## The Young's modulus, density, bulk modulus and mean nearest-neighbour distance of crystals that contain boron

The Young's modulus, density, bulk modulus and mean nearest-neighbour distance of 7 crystals that contain boron were computed with PET-OMat-S. UPET was used for all runs, and the table shows the results.

```
crystal      structure  Young's modulus (GPa)  density (g/cm³)  bulk modulus (GPa)  mean nearest-neighbour distance (Å)
Ir5B4         P6_3/mmc                 275.77            16.38              293.95                                2.152
MnCoPt2B2           Cm                 120.11            13.18              156.13                                2.088
TaMnB4            Pmmm                 374.93             8.98              262.05                                1.937
In2B2SbAsN2        R3m                 129.97             6.00               94.95                                1.873
NdB6             Pm-3m                 253.17             4.92              165.45                                1.848
GaB5As3P3         P3m1                 212.04             4.34              123.54                                2.054
AlGaBP3           P3m1                 143.36             3.13               94.65                                2.177
```

Crystals with a higher density mostly have a higher bulk modulus as well. An exception to the trend: MnCoPt2B2 has a higher density than TaMnB4 (13.18 g/cm³ against 8.98 g/cm³), but a lower bulk modulus (156.13 GPa against 262.05 GPa). The highest density belongs to Ir5B4, at 16.38 g/cm³. The lowest belongs to AlGaBP3, at 3.13 g/cm³.